# Films with (010) faces: minimum direct gap, surface energy and ionisation energy

For 11 films with (010) faces, the minimum direct gap, surface energy and ionisation energy were calculated with PBEsol, using VASP, and are given below.

```
crystal          crystal structure    film  minimum direct gap (eV)  surface energy (J/m²)  ionisation energy (eV)
Na2CdCl4(010)                 Pbam   5.9 Å                    4.055                    0.2                    7.02
TaAlO4(010)                   Pbcn  11.3 Å                    3.366                    1.3                    7.12
Sc2TiSiO7(010)                  Cm   4.3 Å                    3.286                    1.4                    5.34
LiGaO2(010)                 Pna2_1   9.6 Å                    2.828                    1.4                    6.54
GaHO2(010)                    Pnma   7.4 Å                    2.554                    1.4                    6.71
AlIn2P3(010)                  Imm2  12.2 Å                    1.550                    0.7                    5.29
GaAlAs2(010)                    Cm  10.1 Å                    1.188                    0.8                    5.15
AlIn2As2P(010)                Imm2  12.5 Å                    1.060                    0.6                    4.99
Al3Ga2AsP4(010)                 Cm   5.8 Å                    0.611                    1.0                    5.52
BiSb3Te6(010)                   Cm   8.5 Å                    0.465                    0.3                    4.81
RuAs2(010)                    Pnnm  15.4 Å                    0.321                    1.6                    5.02
```

The calculated minimum direct gap was largest for Na2CdCl4(010) (4.055 eV) and smallest for RuAs2(010) (0.321 eV). Crystals with a larger minimum direct gap mostly had a higher ionisation energy as well. The tendency did not hold for Sc2TiSiO7(010) and GaHO2(010). Sc2TiSiO7(010) had a minimum direct gap of 3.286 eV and an ionisation energy of 5.34 eV, while GaHO2(010) had 2.554 eV and 6.71 eV, so the larger minimum direct gap came with the lower ionisation energy.